The formation energy and band gap of 8 crystals that contain sulfur were calculated with PBE+D3(BJ). The program was ABINIT. The results are in the table.

| crystal | formation energy (eV/atom) | band gap (eV) |
|---|---|---|
| InS (NiAs type) | -0.4899 | 0.000 |
| SiSnS4 (P2/m) | -0.5692 | 0.548 |
| CdPbSeS (P-6m2) | -0.3539 | 0.000 |
| Ge2SeS3 (P3m1) | -0.2964 | 0.000 |
| LiBiSO (P4/nmm) | -1.2234 | 1.592 |
| Al4TeSeS2 (P3m1) | -0.6441 | 0.461 |
| Al2SeS (P3m1) | -0.7841 | 1.179 |
| Al4SeS3 (P-6m2) | -0.8562 | 1.273 |

Of all the crystals, Ge2SeS3 has the highest formation energy. It is -0.2964 eV/atom. At the other end stands LiBiSO, with -1.2234 eV/atom. Crystals with a larger band gap mostly have a lower formation energy. Compare SiSnS4 and Al4TeSeS2. The band gap is larger for SiSnS4, 0.548 eV against 0.461 eV. Still, the formation energy of SiSnS4 is higher, -0.5692 eV/atom against -0.6441 eV/atom.